Using VASP and rSCAN, we calculated the Fermi velocity and density of states near the Fermi level for 7 crystals of three elements, and the table shows the results. These calculations start from structures that had already been relaxed with another method, r2SCAN. The mean atomic mass is not a calculated result. It follows directly from each crystal's formula.

```json
[
  {"crystal": "TaSiC2", "structure": "P-4m2", "mean Fermi velocity (×10⁵ m/s)": 4.102, "mean atomic mass (u)": 58.26, "DOS within 0.2 eV of the Fermi level (states/eV per atom)": 0.499},
  {"crystal": "WSiC2", "structure": "P-4m2", "mean Fermi velocity (×10⁵ m/s)": 4.049, "mean atomic mass (u)": 58.99, "DOS within 0.2 eV of the Fermi level (states/eV per atom)": 0.668},
  {"crystal": "LiGa2Ir", "structure": "Heusler", "mean Fermi velocity (×10⁵ m/s)": 8.732, "mean atomic mass (u)": 84.65, "DOS within 0.2 eV of the Fermi level (states/eV per atom)": 0.356},
  {"crystal": "TiCo2Ir", "structure": "P4/mmm", "mean Fermi velocity (×10⁵ m/s)": 3.218, "mean atomic mass (u)": 89.49, "DOS within 0.2 eV of the Fermi level (states/eV per atom)": 0.962},
  {"crystal": "TiCu2W", "structure": "P4mm", "mean Fermi velocity (×10⁵ m/s)": 2.258, "mean atomic mass (u)": 89.70, "DOS within 0.2 eV of the Fermi level (states/eV per atom)": 1.082},
  {"crystal": "SrGaAg2", "structure": "R-3m", "mean Fermi velocity (×10⁵ m/s)": 7.255, "mean atomic mass (u)": 93.27, "DOS within 0.2 eV of the Fermi level (states/eV per atom)": 0.464},
  {"crystal": "ZnCdTe2", "structure": "R-3m", "mean Fermi velocity (×10⁵ m/s)": 5.159, "mean atomic mass (u)": 108.25, "DOS within 0.2 eV of the Fermi level (states/eV per atom)": 0.396}
]
```

No crystal in the table exceeds the Fermi velocity of LiGa2Ir, at 8.732 ×10⁵ m/s, and none falls below that of TiCu2W, at 2.258 ×10⁵ m/s. Look down the table and a trend appears: crystals whose density of states near the Fermi level is higher usually have a Fermi velocity that is lower. Compare SrGaAg2 with ZnCdTe2. SrGaAg2 has a higher density of states near the Fermi level, 0.464 states/eV per atom against 0.396 states/eV per atom, and still its Fermi velocity, at 7.255 ×10⁵ m/s, is higher than that of ZnCdTe2, at 5.159 ×10⁵ m/s.